For 6 crystals that contain silver, the table gives the longitudinal speed of sound, basal-plane product of resistivity and mean free path, Fermi velocity and basal-plane Drude plasma energy. These values come from calculations with PBEsol, carried out in VASP 6.6.1.

| crystal | structure | longitudinal speed of sound (km/s) | basal-plane product of resistivity and mean free path (×10⁻¹⁶ Ω m²) | mean Fermi velocity (×10⁵ m/s) | basal-plane Drude plasma energy (eV) |
|---|---|---|---|---|---|
| TaCo2Ag | P4/mmm | 5.4 | 34.324 | 4.27 | 2.857 |
| Li2Ag | P6/mmm | 3.6 | 10.735 | 7.85 | 6.395 |
| Co2CuAg | P-6m2 | 5.2 | 5.954 | 3.09 | 6.676 |
| AgRu3 | I4/mmm | 6.1 | 4.543 | 3.70 | 7.053 |
| TaNbAg2 | P4/mmm | 4.3 | 5.416 | 4.94 | 7.784 |
| In2CuAg | P-6m2 | 3.4 | 8.847 | 9.91 | 8.137 |

The longitudinal speed of sound and the Fermi velocity tend to run against each other. Where the longitudinal speed of sound is higher, the Fermi velocity is mostly lower. TaCo2Ag does not fit this tendency: its longitudinal speed of sound is higher than that of Co2CuAg (5.4 km/s against 5.2 km/s), yet its Fermi velocity is higher (4.27 ×10⁵ m/s against 3.09 ×10⁵ m/s). No crystal in the table exceeds AgRu3 in longitudinal speed of sound, which reaches 6.1 km/s there, and none falls below In2CuAg, at 3.4 km/s.